Unnamed-code calculations with r2SCAN supplied the band gap and effective electron mass of the 11 crystals that contain yttrium tabulated below.

\begin{tabular}{lrr}
\hline
crystal & band gap (eV) & electron mass (mₑ) \\
\hline
LuYAl2O6 (I-42m) & 4.4 & 0.67 \\
Y3InO6 (R3) & 4.3 & 0.46 \\
LaYGa2O6 (I-42m) & 4.2 & 0.75 \\
La3YAl4O12 (Im-3m) & 3.9 & 0.54 \\
YNbPb2O6 (Fm-3m) & 2.7 & 0.30 \\
YSc3Al4In4N12 (P3m1) & 2.1 & 0.58 \\
Y2ZnNiO6 (R-3) & 1.6 & 2.28 \\
YGa2N3 (Immm) & 1.4 & 0.14 \\
YGa2In3N6 (P3m1) & 1.1 & 0.27 \\
Y4AlGaAs6 (P3m1) & 0.8 & 0.12 \\
YAlGa6N8 (C2/m) & 0.6 & 0.22 \\
\hline
\end{tabular}

Of the crystals listed, LuYAl2O6 has the largest band gap, 4.4 eV, and YAlGa6N8 the smallest, 0.6 eV. In most cases, a crystal whose effective electron mass is larger also has a larger band gap. Against the trend, Y2ZnNiO6 combines a larger effective electron mass than Y3InO6 (2.28 mₑ versus 0.46 mₑ) with a smaller band gap (1.6 eV versus 4.3 eV). A mean band gap of 3.5 eV holds for the 6 crystals that contain oxygen. For the remaining crystals it is 1.2 eV.